The table lists volume per atom and density for 19 crystals that contain tungsten. All values were calculated with rev-vdW-DF2 in Quantum ESPRESSO 7.5.

\begin{tabular}{lrr}
\hline
crystal & volume per atom (Å³) & density (g/cm³) \\
\hline
TiAlW (P-6m2) & 15.8 & 9.090 \\
VWMo2S8 (Pmm2) & 17.7 & 5.354 \\
WMoS4 (Cm) & 18.0 & 6.290 \\
WMoS4 (P-3m1) & 18.0 & 6.288 \\
NbW3S8 (P-6m2) & 18.3 & 6.820 \\
WAs2 (I4/mmm) & 18.4 & 10.040 \\
WMoP2I2 (P-6m2) & 20.4 & 8.083 \\
ReW2MoSe8 (Pmm2) & 20.5 & 8.633 \\
NbWSe3S (P3m1) & 20.7 & 7.307 \\
TaWMo2Se8 (P3m1) & 21.0 & 7.826 \\
WMoS6 (Amm2) & 21.2 & 4.615 \\
Zr2WSnS8 (P3m1) & 21.3 & 4.811 \\
WMo3Te4S4 (P3m1) & 21.5 & 7.130 \\
W3MoTe3Se5 (P3m1) & 22.4 & 8.807 \\
WSnSe4 (P-6m2) & 23.1 & 7.416 \\
Ta2W2Te3Se5 (P3m1) & 23.2 & 8.988 \\
TaWTe2Se2 (P-6m2) & 23.8 & 9.059 \\
WCl2O2 (Pmc2\_1) & 23.8 & 4.007 \\
Re3WTe7S (Pm) & 24.7 & 9.331 \\
\hline
\end{tabular}

Density ranges from 4.007 g/cm³ for WCl2O2 to 10.040 g/cm³ for WAs2. Sorting by volume per atom does not put the density in any clear order.

The density follows from two numbers: mean atomic mass (u) and volume per atom (Å³). Divide the first by the second and multiply by 1.6605 for g/cm³. Crystals that contain tellurium number 5. On average their density is 8.663 g/cm³. For the remaining crystals it is 6.899 g/cm³.